# Results for single layers, electron affinity, ionisation energy and band gap

Below are electron affinity, ionisation energy and band gap for 8 single layers. Every value comes from PW91 calculations done in GPAW. Relaxation of the structures was done separately, with rev-vdW-DF2, ahead of these runs.

| crystal | electron affinity (eV) | ionisation energy (eV) | band gap (eV) |
|---|---|---|---|
| WS2 | 3.9 | 5.75 | 1.89 |
| NiH2O2 | 1.6 | 2.42 | 0.87 |
| SnBiSbTe4 | 4.1 | 4.88 | 0.79 |
| MoTe2 | 3.8 | 4.92 | 1.09 |
| GeSnBi4Te8 | 4.0 | 4.81 | 0.76 |
| NiSnBr6 | 5.2 | 6.47 | 1.30 |
| BAs | 4.2 | 4.95 | 0.77 |
| BN | 1.3 | 5.87 | 4.61 |

The largest band gap in the table belongs to BN (4.61 eV), the smallest band gap to GeSnBi4Te8 (0.76 eV). On the whole, ionisation energy and band gap rise together. Where the ionisation energy is higher, the band gap is mostly larger too. An exception is BAs against NiH2O2. Its ionisation energy is higher (4.95 eV against 2.42 eV), yet its band gap is smaller (0.77 eV against 0.87 eV).